The table below lists the volume per atom and density of 11 crystals of three elements, all calculated with PBE in Quantum ESPRESSO.

```
crystal	volume per atom (Å³)	density (g/cm³)
TiCO4 (I4_1/amd)	8.622	3.98
CrWN2 (P-3m1)	9.251	11.84
Mg6ZnO7 (R-3m)	9.704	3.95
MgZrN2 (R-3m)	11.607	5.13
Ta3CN2 (Amm2)	11.763	13.71
LaFeO3 (R-3c)	12.282	6.56
PdIr4Si (P-6m2)	14.457	17.29
Nb2W3Mo (P3m1)	16.593	13.90
CsSrF3 (cubic perovskite)	22.403	4.11
Si3Ge2Sn5 (R3m)	28.802	4.75
Cd8Te3Se5 (Cm)	32.090	5.42
```

Of the crystals listed, Cd8Te3Se5 has the largest volume per atom (32.090 Å³), while the smallest volume per atom belongs to TiCO4 (8.622 Å³). Within this set, the volume per atom of a crystal gives little indication of its density. A crystal's density equals the mean mass of its atoms divided by the volume each atom occupies. When mass is given in u and volume in Å³, a factor of 1.6605 converts the quotient to g/cm³. For MgZrN2 and Ta3CN2, the volume per atom takes almost the same value (11.607 Å³ and 11.763 Å³), whereas the density clearly does not (5.13 g/cm³ and 13.71 g/cm³).